The calculations used PET-MAD-S 1.6 in UPET 0.3.1 and cover 12 crystals of space group Pnnm. For each, the table gives the minimum optical phonon frequency, volume per atom and density.

| crystal | min. optical phonon at Γ (cm⁻¹) | volume per atom (Å³) | density (g/cm³) |
|---|---|---|---|
| RuBi2 | 67 | 24.02 | 11.96 |
| OsSb2 | 95 | 21.83 | 11.00 |
| OsAs2 | 127 | 17.23 | 10.93 |
| OsSe2 | 119 | 18.58 | 10.37 |
| CuAuSn2 | 31 | 20.86 | 9.91 |
| OsP2 | 143 | 14.71 | 9.49 |
| Bi2SO2 | 15 | 17.92 | 8.93 |
| NbMoN2 | -207 | 10.42 | 8.64 |
| RuTe2 | 105 | 23.08 | 8.54 |
| RuAs2 | 130 | 16.92 | 8.21 |
| TiMoN2 | -162 | 9.94 | 7.18 |
| Zn2C | 83 | 12.36 | 6.39 |

Across the table, the density spans from 6.39 g/cm³ for Zn2C up to 11.96 g/cm³ for RuBi2. In most cases, the crystals with the higher density also have the larger volume per atom. OsAs2 and RuTe2 run against this tendency. OsAs2 has the higher density of the two (10.93 g/cm³ against 8.54 g/cm³), yet its volume per atom is smaller (17.23 Å³ against 23.08 Å³). The relation used here is density = mean atomic mass / volume per atom. With u and Å³ as units, the result times 1.6605 is the density in g/cm³. The 4 crystals that contain osmium have a mean density of 10.45 g/cm³, compared with 8.72 g/cm³ for the others. In the table, imaginary phonon frequencies are listed as negative values. Their presence means that the structure is unstable in the given arrangement.